## Calculated gap between filled and empty levels and defect formation energy of point defects in crystals that contain hafnium

The table below lists the gap between filled and empty levels and defect formation energy of 10 point defects in crystals that contain hafnium. All values were calculated with PBEsol in Quantum ESPRESSO 7.5.

```
crystal    crystal structure                                             defect  gap between filled and empty levels (eV)  defect formation energy (eV)
ZrHf2TiO8              P-42m          O vacancy (4-fold site), cell of 23 atoms                                     0.753                          5.79
Sr2HfTiO6               I4/m          O vacancy (4-fold site), cell of 29 atoms                                     0.000                          6.39
HfTiO4               P-42_1m                Hf-on-Ti antisite, cell of 24 atoms                                     2.523                         -1.29
HfSiC2                   R3m                  Si interstitial, cell of 29 atoms                                     0.000                          0.95
ZrHfO4                P2_1/m                Zr-on-Hf antisite, cell of 24 atoms                                     4.200                          0.31
Zr3HfO8                P-4m2  Hf-on-Zr antisite (site 1 of 2), cell of 48 atoms                                     4.132                         -0.30
ZrHf3O8                P-4m2  Zr-on-Hf antisite (site 1 of 2), cell of 48 atoms                                     4.329                          0.31
HfO2                P4_2/mnm                       Hf vacancy, cell of 23 atoms                                     0.000                         17.69
Zr2HfTiO8                I-4  Hf-on-Zr antisite (8-fold site), cell of 24 atoms                                     3.405                         -0.33
Hf3N4                  I-43d                  Cu interstitial, cell of 29 atoms                                     0.000                          2.18
```

There is a general tendency for a higher defect formation energy to go with a smaller gap between filled and empty levels. Do not expect it to hold for every pair. The Zr-on-Hf antisite in ZrHf3O8 runs against this trend. Its defect formation energy is higher than that of the Hf-on-Ti antisite in HfTiO4 (0.31 eV against -1.29 eV), yet its gap between filled and empty levels is larger (4.329 eV against 2.523 eV).

The defects are neutral, and their energies are for atoms exchanged with the pure elements.